### Computed density, volume per atom and formation energy for crystals of space group C2/m

Below are 12 crystals of space group C2/m. The density, volume per atom and formation energy shown for them are r2SCAN results from VASP 6.6.1. Keep in mind that the mean atomic mass is not computed. It is fixed by the formula.

| crystal | density (g/cm³) | volume per atom (Å³) | formation energy (eV/atom) | mean atomic mass (u) |
|---|---|---|---|---|
| Ta2NbAl9 | 6.169 | 15.649 | −0.4131 | 58 |
| Hf4Ta2NbC7 | 12.562 | 11.829 | −1.0209 | 89 |
| Ag2SnPbS4 | 6.601 | 21.065 | −0.3555 | 84 |
| Ti3TaMn4 | 8.478 | 13.325 | −0.0784 | 68 |
| Al3Cu | 4.093 | 14.656 | −0.0483 | 36 |
| VMoSi4 | 5.523 | 12.991 | −0.4216 | 43 |
| Au3BiTe4 | 9.834 | 27.655 | −0.0959 | 164 |
| Zr3HfN4 | 8.844 | 11.927 | −1.9962 | 64 |
| Zr5C2N3 | 6.948 | 12.480 | −1.6785 | 52 |
| LuCN | 8.439 | 13.183 | −0.7563 | 67 |
| Zr2SiGeO8 | 5.309 | 10.717 | −2.9141 | 34 |
| HfW2Si6 | 9.209 | 14.318 | −0.2950 | 79 |

Now compare the mean atomic mass with the density. Crystals whose mean atomic mass is higher mostly have a higher density too. This is a tendency, not a strict rule. Compare Ag2SnPbS4 with Zr3HfN4. The mean atomic mass is 84 u for Ag2SnPbS4 and 64 u for Zr3HfN4. The density is 6.601 g/cm³ for Ag2SnPbS4 and 8.844 g/cm³ for Zr3HfN4. So here the trend breaks, since the density of Ag2SnPbS4 is lower. Ag2SnPbS4 has the heavier atoms, yet it is less dense than Zr3HfN4. The reason is that its atoms take up more room. Its volume per atom is 21.065 Å³, against 11.927 Å³ for Zr3HfN4. Density is mean atomic mass over volume per atom. So the extra volume outweighs the extra mass. Take the 3 crystals that contain hafnium as one group. Their density averages 10.205 g/cm³. Everything else averages 6.822 g/cm³. Hf4Ta2NbC7 has the highest density here, 12.562 g/cm³. Al3Cu has the lowest, 4.093 g/cm³.